Calculated mean nearest-neighbour distance, minimum optical phonon frequency, formation energy and density for a set of crystals of three elements

We report the mean nearest-neighbour distance, minimum optical phonon frequency, formation energy and density of 12 crystals of three elements. All values were obtained from MACE-MPA-0 calculations performed with MACE.

\begin{tabular}{lrrrr}
\hline
crystal & mean nearest-neighbour distance (Å) & min. optical phonon at Γ (cm⁻¹) & formation energy (eV/atom) & density (g/cm³) \\
\hline
InAgSn2 (P-6m2) & 2.94 & 34.59 & 0.0557 & 7.056 \\
Y2PCl3 (P4/mmm) & 2.71 & 29.36 & -1.8790 & 3.143 \\
Ge7SnPb4 (Cm) & 2.60 & 23.56 & 0.1909 & 6.680 \\
ZrHfSi2 (P2\_1/m) & 2.58 & 91.91 & -0.8889 & 7.812 \\
HfTi3Se8 (I-42m) & 2.53 & -46.20 & -0.8328 & 5.907 \\
Al3NiCu (P3m1) & 2.44 & 154.58 & -0.4222 & 4.747 \\
Mo2TeS3 (Ima2) & 2.43 & -31.85 & -0.4831 & 5.664 \\
TaMnP2 (P-3m1) & 2.37 & 145.54 & -0.6845 & 8.820 \\
TaNbN2 (I4\_1/amd) & 2.19 & -190.64 & -0.9224 & 11.329 \\
ZrNbO4 (P-4m2) & 2.07 & 39.30 & -2.9522 & 6.073 \\
TiRuO3 (R3c) & 2.02 & -97.59 & -2.0846 & 6.265 \\
Ti2Sn3O10 (Cmmm) & 2.00 & 71.98 & -2.3415 & 5.743 \\
\hline
\end{tabular}

Among the crystals considered, Al3NiCu has the highest minimum optical phonon frequency (154.58 cm⁻¹), while TaNbN2 has the lowest (−190.64 cm⁻¹). No consistent trend connects the formation energy with the minimum optical phonon frequency in the present data. Imaginary phonon frequencies are listed in the table as negative values. A structure that exhibits them cannot be regarded as stable in its present form.